# Work function and density of states near the Fermi level computed for single layers

The table below lists the work function and density of states near the Fermi level of 6 single layers, all calculated with r2SCAN in VASP 6.6.1. We took structures that had already been relaxed with rev-vdW-DF2.

```
crystal	work function (eV)	DOS within 0.2 eV of the Fermi level (states/eV per atom)
Ta2PdS6	5.6	0.11
TiCrS4	6.3	0.29
HfVTe2S2	5.3	0.41
PtTe	4.8	0.57
FeBr2	5.2	0.82
FeI2	5.0	0.89
```

The work function tends to run against the density of states near the Fermi level, being smaller for most crystals whose density of states near the Fermi level is higher. TiCrS4 and Ta2PdS6 run against this tendency. Although the density of states near the Fermi level of TiCrS4 is higher, 0.29 states/eV per atom as against 0.11 states/eV per atom, its work function (6.3 eV) is larger than that of Ta2PdS6 (5.6 eV). Across the table, the work function ranges from 4.8 eV for PtTe to 6.3 eV for TiCrS4.